Results for strontium vacancies: defect formation energy and maximum shift of a host atom

For 10 strontium vacancies, I calculated the defect formation energy and maximum shift of a host atom with SevenNet-l3i5 as implemented in SevenNet 0.13.0. The results are collected in the following table.

```
crystal      crystal structure                                       defect  defect formation energy (eV)  max. shift of a host atom (Å)
BaSrF4                  Pmn2_1                 Sr vacancy, cell of 23 atoms                         12.37                          0.433
Sr3Ti2O7                I4/mmm  Sr vacancy (12-fold site), cell of 23 atoms                          8.53                          0.071
Sr2ZrTiO6                 I4/m                 Sr vacancy, cell of 29 atoms                          8.25                          0.272
BaSrTi2O6                  R3m                 Sr vacancy, cell of 39 atoms                          8.23                          0.121
BaSr7Ti8O24              Pm-3m   Sr vacancy (site 3 of 3), cell of 39 atoms                          8.20                          0.078
Sr2TaAlO6                Fm-3m                 Sr vacancy, cell of 39 atoms                          8.02                          0.077
SrCeO3                    P3m1                 Sr vacancy, cell of 44 atoms                          7.53                          0.661
SrPtAs                P6_3/mmc                 Sr vacancy, cell of 23 atoms                          3.66                          0.046
SrSe2                   I4/mcm                 Sr vacancy, cell of 23 atoms                          0.41                          0.163
SrPt2              cubic Laves                 Sr vacancy, cell of 23 atoms                         -0.17                          0.279
```

The maximum shift of a host atom and the defect formation energy do not appear to be related in any clear way here. The 3 crystals that contain barium have a mean defect formation energy of 9.60 eV, compared with 5.18 eV for the others. All defects considered here are neutral. I give their energies for atoms exchanged with the pure elements.